### Calculated volume per atom and formation energy across crystals of space group Imm2 that contain platinum

For 9 crystals of space group Imm2 that contain platinum, we calculate the volume per atom and formation energy with PBE, running the calculations in GPAW 26.7.0, and collect the results in the table below. One column, the mean atomic mass, stands apart: the formula determines it, not the calculations.

| crystal | volume per atom (Å³) | mean atomic mass (u) | formation energy (eV/atom) |
|---|---|---|---|
| MnFePt | 14.00 | 102.0 | −0.047 |
| FeCoPt | 13.07 | 103.3 | −0.083 |
| PtW3Si5 | 14.23 | 98.6 | −0.147 |
| FePdPt | 14.55 | 119.1 | −0.159 |
| FeNiPt | 13.01 | 103.2 | −0.162 |
| PdPtBr8 | 28.66 | 94.1 | −0.239 |
| PdPtCl8 | 23.98 | 58.5 | −0.313 |
| SrTiGa2Pt2 | 20.13 | 110.8 | −0.630 |
| Sr2PtS2O2 | 19.22 | 66.6 | −1.401 |

Where the volume per atom is larger, the formation energy tends to be lower. The trend does not hold for PdPtBr8 and Sr2PtS2O2. The volume per atom of PdPtBr8 (28.66 Å³) exceeds that of Sr2PtS2O2 (19.22 Å³), while the formation energy of PdPtBr8 (−0.239 eV/atom) is higher than the −1.401 eV/atom of Sr2PtS2O2. Compare MnFePt with FeNiPt and the rule fails again. The volume per atom is larger for MnFePt, 14.00 Å³ rather than 13.01 Å³. The formation energy, however, is higher for MnFePt: −0.047 eV/atom, where FeNiPt has −0.162 eV/atom. The highest formation energy belongs to MnFePt (−0.047 eV/atom) and the lowest to Sr2PtS2O2 (−1.401 eV/atom).